### Crystals of two elements: formation energy, Young's modulus, entropy at 298 K and bulk modulus from calculation

The values in the table are the formation energy, Young's modulus, entropy at 298 K and bulk modulus of 16 crystals of two elements, each calculated with PET-OMAD-S in UPET 0.3.1.

```
crystal              formation energy (eV/atom)  Young's modulus (GPa)  entropy at 298 K (J/(K·mol of atoms))  bulk modulus (GPa)
Hf3Be (P6_3/mmc)                           0.11                   96.9                                     38                  99
SrCa3 (Cu3Au type)                         0.01                   20.4                                     45                  16
NaAg2 (cubic Laves)                       -0.05                   61.9                                     42                  55
GaMo3 (Pm-3n)                             -0.19                  311.8                                     28                 231
MgH2 (rutile)                             -0.21                   76.6                                     11                  53
BaAl4 (I4/mmm)                            -0.22                   65.9                                     32                  50
CuI (wurtzite)                            -0.25                   42.4                                     45                  49
CaTl3 (Cu3Au type)                        -0.29                   41.3                                     55                  37
AlRu (NiAs type)                          -0.36                  148.8                                     28                 177
CaSi2 (CdI2 type)                         -0.41                   69.5                                     28                  57
NbPd3 (I4/mmm)                            -0.47                  231.9                                     34                 209
PtSn (NiAs type)                          -0.59                  124.5                                     42                 134
TaP2 (C2/m)                               -0.78                  251.5                                     24                 161
K2S (antifluorite)                        -1.09                   27.0                                     40                  19
ScN (P6_3/mmc)                            -1.97                  199.8                                     15                 163
CaCl2 (Pbcn)                              -2.45                   27.1                                     37                  30
```

The highest bulk modulus belonged to GaMo3 (231 GPa), the lowest to SrCa3 (16 GPa). The bulk modulus and the Young's modulus tended to go up together in this table.

A counterexample came from AlRu and TaP2: with 177 GPa the bulk modulus of AlRu was higher than the 161 GPa of TaP2, but its Young's modulus of 148.8 GPa was lower than 251.5 GPa. The 4 crystals that contain calcium had a mean bulk modulus of 35 GPa, the rest one of 117 GPa.